Computed Poisson's ratio, volume per atom, Young's modulus and Debye temperature for crystals that contain indium

The table below lists the Poisson's ratio, volume per atom, Young's modulus and Debye temperature of 11 crystals that contain indium. All values were calculated with PET-OMat-S in UPET.

| crystal | structure | Poisson's ratio | volume per atom (Å³) | Young's modulus (GPa) | elastic Debye temperature (K) |
|---|---|---|---|---|---|
| Sc2InN3 | Immm | 0.236 | 12.0 | 284.38 | 648.35 |
| AlGa4InN6 | Cm | 0.247 | 12.2 | 240.21 | 591.73 |
| Ga2InN3 | I-4m2 | 0.260 | 13.1 | 211.17 | 513.60 |
| Ga5InAs6 | P3m1 | 0.247 | 24.8 | 84.88 | 293.11 |
| InFePd6 | P4/mmm | 0.345 | 15.5 | 136.20 | 290.19 |
| GaInCdSiAs4 | I-4 | 0.267 | 25.7 | 77.19 | 275.79 |
| In5As3P2 | Imm2 | 0.269 | 28.3 | 71.88 | 257.47 |
| In6SbAsP4 | Pm | 0.271 | 28.5 | 68.95 | 257.26 |
| Ga3InSb4 | P3m1 | 0.262 | 31.7 | 57.89 | 217.32 |
| GaIn2BSb4 | R3m | 0.302 | 30.2 | 53.32 | 206.43 |
| LiInTe2 | I-42d | 0.328 | 34.1 | 23.44 | 142.77 |

The Poisson's ratio was highest for InFePd6, at 0.345, and lowest for Sc2InN3, at 0.236. On the whole, the Poisson's ratio decreased as the Debye temperature increased, so that crystals with a higher Debye temperature mostly had a lower Poisson's ratio. This did not hold for InFePd6 and Ga3InSb4. The Debye temperature of InFePd6, 290.19 K, exceeded that of Ga3InSb4, 217.32 K, but the Poisson's ratio of InFePd6 was higher, at 0.345 against 0.262. Although the Debye temperature of Ga5InAs6, 293.11 K, was close to that of InFePd6, 290.19 K, their Poisson's ratio differed markedly, at 0.247 and 0.345. The 3 crystals that contain nitrogen had a mean Poisson's ratio of 0.248, against 0.286 for the others. These results did not settle which of the crystals could actually be made. Some of them were purely hypothetical.